## Mean nearest-neighbour distance, elastic constant C33, elastic constant C13 and shear modulus of crystals that contain tungsten

The table lists 10 crystals that contain tungsten with their mean nearest-neighbour distance, elastic constant C33, elastic constant C13 and shear modulus. We calculate all values with MACE-MPA-0 in MACE.

```
crystal   structure  mean nearest-neighbour distance (Å)  C33 (GPa)  C13 (GPa)  shear modulus (GPa)
W4MoN5        P-6m2                                2.167     952.53      257.6                  211
PtRhW6       P4/mmm                                2.789     347.86      250.6                   71
Co3Pt2W5     P4/mmm                                2.643     552.42      210.1                  134
WSiGe        P3_212                                2.604     389.24      180.3                  136
NbWC           P3m1                                2.142     402.61      169.6                   66
TiCuRuW        P4mm                                2.588     245.98      157.4                   69
ZrWC2          P3m1                                2.110     227.47      140.8                   25
HfWCN          P3m1                                2.198     488.53      124.4                   85
WSiC2           R3m                                1.922     281.97      123.3                   87
ZrWTe8         P422                                2.858      98.62       10.0                   26
```

We find no clear link between the mean nearest-neighbour distance and the elastic constant C13 in these crystals. The mean nearest-neighbour distance of ZrWTe8 is 2.858 Å. This is the largest value here. The smallest value belongs to WSiC2, at 1.922 Å.